This table collects 7 crystals of three elements. Their maximum atomic spin moment, formation energy and mean nearest-neighbour distance were calculated with VASP at the r2SCAN level. Unlike the other columns, the mean atomic mass is worked out from the formula alone.

```
crystal	structure	max. spin moment of an atom (μB)	formation energy (eV/atom)	mean nearest-neighbour distance (Å)	mean atomic mass (u)
CoNi6Pd	P4/mmm	2.060	0.011	2.461	64.69
FeCo3Ni	R3m	2.827	-0.006	2.480	58.27
Ta2NiO6	P4_2/mnm	1.677	-2.721	1.990	57.40
ScFeCo	Imma	2.591	-0.291	2.575	53.24
TaFeO4	P2_1/c	4.161	-2.478	1.980	50.13
SrCuO2	Cmcm	0.554	-1.835	2.043	45.79
Ti3VO8	Immm	0.970	-3.170	1.936	26.88
```

On the whole, mean nearest-neighbour distance and formation energy rise together here: a larger mean nearest-neighbour distance usually comes with a higher formation energy. An example that goes the other way: the mean nearest-neighbour distance of ScFeCo (2.575 Å) is larger than that of CoNi6Pd (2.461 Å), and still ScFeCo has a lower formation energy, -0.291 eV/atom compared with 0.011 eV/atom.